Films that contain titanium: maximum atomic spin moment and density of states near the Fermi level

For 6 films that contain titanium, the maximum atomic spin moment and density of states near the Fermi level were computed with AM05, using SIESTA. The results are given in the table. Before these calculations, the structures were relaxed with a different method, PBE.

```json
[
  {"crystal": "TiVO4(100)", "crystal structure": "Cmmm", "film": "13.0 Å", "max. spin moment of an atom (μB)": 1.0, "DOS within 0.2 eV of the Fermi level (states/eV per atom)": 0.30},
  {"crystal": "TiFeB2(100)", "crystal structure": "Pmn2_1", "film": "9.1 Å", "max. spin moment of an atom (μB)": 1.1, "DOS within 0.2 eV of the Fermi level (states/eV per atom)": 0.61},
  {"crystal": "Ti4Si3Sn(001)", "crystal structure": "–", "film": "10 Å, Sn at the surface", "max. spin moment of an atom (μB)": 0.6, "DOS within 0.2 eV of the Fermi level (states/eV per atom)": 0.62},
  {"crystal": "Ti4AlSi3(001)", "crystal structure": "–", "film": "10 Å, Al at the surface", "max. spin moment of an atom (μB)": 0.7, "DOS within 0.2 eV of the Fermi level (states/eV per atom)": 0.82},
  {"crystal": "Ti4PtSi3(001)", "crystal structure": "–", "film": "10 Å, Pt at the surface", "max. spin moment of an atom (μB)": 0.3, "DOS within 0.2 eV of the Fermi level (states/eV per atom)": 0.94},
  {"crystal": "Ti2CuSi(010)", "crystal structure": "–", "film": "7 Å, Cu at the surface", "max. spin moment of an atom (μB)": 0.0, "DOS within 0.2 eV of the Fermi level (states/eV per atom)": 1.09}
]
```

Of all the crystals listed, TiFeB2(100) has the largest maximum atomic spin moment, at 1.1 μB. The smallest value belongs to Ti2CuSi(010), at 0.0 μB. The density of states near the Fermi level and the maximum atomic spin moment tend to move in opposite directions here: a higher density of states near the Fermi level usually comes with a smaller maximum atomic spin moment. TiFeB2(100) and TiVO4(100) go against this trend. TiFeB2(100) has the higher density of states near the Fermi level of the two (0.61 states/eV per atom against 0.30 states/eV per atom), yet its maximum atomic spin moment (1.1 μB) is larger than that of TiVO4(100) (1.0 μB).